Results for point defects in crystals that contain sulfur: maximum shift of a host atom and defect formation energy

We report the maximum shift of a host atom and defect formation energy of 9 point defects in crystals that contain sulfur. All values were computed with PBE+D3(BJ) in GPAW.

| crystal | crystal structure | defect | max. shift of a host atom (Å) | defect formation energy (eV) |
|---|---|---|---|---|
| Ga3InTe2S2 | P3m1 | Ga vacancy (site 2 of 3), cell of 31 atoms | 0.93 | 2.2 |
| Zr2WMoS8 | P3m1 | S vacancy (site 6 of 8), cell of 35 atoms | 0.26 | 2.7 |
| W4Se3S5 | P3m1 | W interstitial, cell of 37 atoms | 1.44 | 3.3 |
| W4Se7S | P3m1 | Se vacancy (site 3 of 7), cell of 35 atoms | 0.09 | 3.1 |
| Mo4SeS7 | Pm | S vacancy (site 3 of 7), cell of 23 atoms | 0.06 | 3.4 |
| Mo2TeSe2S | P3m1 | S vacancy, cell of 23 atoms | 0.04 | 3.6 |
| HfSeS | P3m1 | Hf vacancy, cell of 26 atoms | 1.02 | 7.2 |
| Mo2SeS3 | Pmn2_1 | Se vacancy, cell of 23 atoms | 0.05 | 2.8 |
| ZrTi2S6 | P-3m1 | Zr-on-Ti antisite, cell of 36 atoms | 0.09 | -0.7 |

In this set, the defect formation energy does not follow the maximum shift of a host atom in any clear way. For the 6 crystals that contain selenium, the defect formation energy averages 3.9 eV. For the others, it averages 1.4 eV. The defects are neutral. Their energies refer to atoms exchanged with the pure elements.